This table holds calculated densities of states near the Fermi level for 8 crystals that contain titanium. The method is PBE, and the program is FLEUR. The crystal structures were relaxed beforehand with LDA, a different method from the one used here. Mean atomic mass comes straight from the formula, not from the calculations.

| crystal | structure | DOS within 0.2 eV of the Fermi level (states/eV per atom) | mean atomic mass (u) |
|---|---|---|---|
| TiC | rock salt | 0.1 | 30 |
| TiSi2 | Fddd | 0.4 | 35 |
| TiSi | Pnma | 0.3 | 38 |
| Sr2TiRuO6 | P4/mmm | 0.3 | 42 |
| TiNbN2 | I4_1/amd | 0.4 | 42 |
| TiMo3N4 | P-3m1 | 0.4 | 49 |
| TiCu | WC type | 1.0 | 56 |
| TiNbSiGe | Pm | 0.6 | 60 |

The density of states near the Fermi level ranges from 0.1 states/eV per atom for TiC up to 1.0 states/eV per atom for TiCu. Crystals with a higher density of states near the Fermi level mostly have a higher mean atomic mass too. Compare TiSi2 and Sr2TiRuO6. The density of states near the Fermi level of TiSi2 is higher, 0.4 states/eV per atom against 0.3 states/eV per atom, but its mean atomic mass is lower: 35 u against 42 u.